The values in the following table are the maximum zone-centre phonon frequency without LO shift and volume per atom of 8 crystals that contain selenium. I obtained them from PBEsol calculations carried out in VASP 6.6.1.

```
crystal     structure  max. phonon at Γ, no LO shift (cm⁻¹)  volume per atom (Å³)
BeCd2HgSe4       Pmm2                                471.98                  25.1
Zn2Sn2SeS3       P3m1                                323.45                  25.9
In4CdP4Se         R3m                                322.74                  25.9
ZnCd3Se2S2       P3m1                                313.90                  25.0
Hg3SeS2         P-3m1                                210.60                  21.2
TeSe5              P1                                205.10                  25.3
TlAgSe           Pnma                                161.32                  23.4
SnPb2Se2S        I4mm                                155.71                  26.8
```

No crystal here exceeds the volume per atom of SnPb2Se2S, which is 26.8 Å³, and none falls below that of Hg3SeS2, which is 21.2 Å³. Sorting the crystals by volume per atom brings no clear order into their maximum zone-centre phonon frequency without LO shift. BeCd2HgSe4 and ZnCd3Se2S2 have nearly the same volume per atom, 25.1 Å³ and 25.0 Å³, but clearly different maximum zone-centre phonon frequencies without LO shift: 471.98 cm⁻¹ and 313.90 cm⁻¹.